### Data set of crystals of space group P2/m with bulk modulus, formation energy and Young's modulus

With MACE-MPA-0 in MACE, the bulk modulus, formation energy and Young's modulus were calculated for 15 crystals of space group P2/m. The table collects the results. Mean atomic masses are derived from the formulas and do not come from the calculations.

| crystal | bulk modulus (GPa) | formation energy (eV/atom) | mean atomic mass (u) | Young's modulus (GPa) |
|---|---|---|---|---|
| NbCrMo2N4 | 340 | -0.51 | 49.1 | 406.7 |
| TiCrN2 | 221 | -1.09 | 32.0 | 245.3 |
| TiNb2Re | 213 | -0.16 | 105.0 | 171.5 |
| Fe7Co | 212 | -0.01 | 56.2 | 258.1 |
| CoCuPt2 | 212 | -0.04 | 128.2 | 217.1 |
| SiGeSn2O8 | 204 | -1.96 | 38.8 | 286.5 |
| HfGe2SnO8 | 194 | -2.22 | 47.5 | 264.6 |
| CoNi2Cu | 189 | 0.08 | 60.0 | 226.1 |
| TiNi2MoSi4 | 179 | -0.42 | 46.7 | 158.0 |
| YSc2InN4 | 174 | -1.33 | 43.7 | 295.4 |
| Al2CuRh | 144 | -0.47 | 55.1 | 151.0 |
| La2Mn3Ir3Ge4 | 112 | -0.49 | 109.2 | 146.9 |
| OsMoTe2Se2 | 92 | -0.09 | 116.6 | 107.5 |
| In2NiCu | 83 | -0.10 | 88.0 | 101.0 |
| InAg7O4 | 40 | -0.23 | 77.8 | 8.4 |

The highest bulk modulus in the table belongs to NbCrMo2N4, at 340 GPa, and the lowest to InAg7O4, at 40 GPa. Across the table, a higher bulk modulus is mostly found in crystals whose Young's modulus is higher.

Against this tendency, YSc2InN4 has a higher Young's modulus than TiNb2Re (295.4 GPa against 171.5 GPa) but a lower bulk modulus (174 GPa against 213 GPa). A mean bulk modulus of 99 GPa is found for the 3 crystals that contain indium, and one of 193 GPa for all others.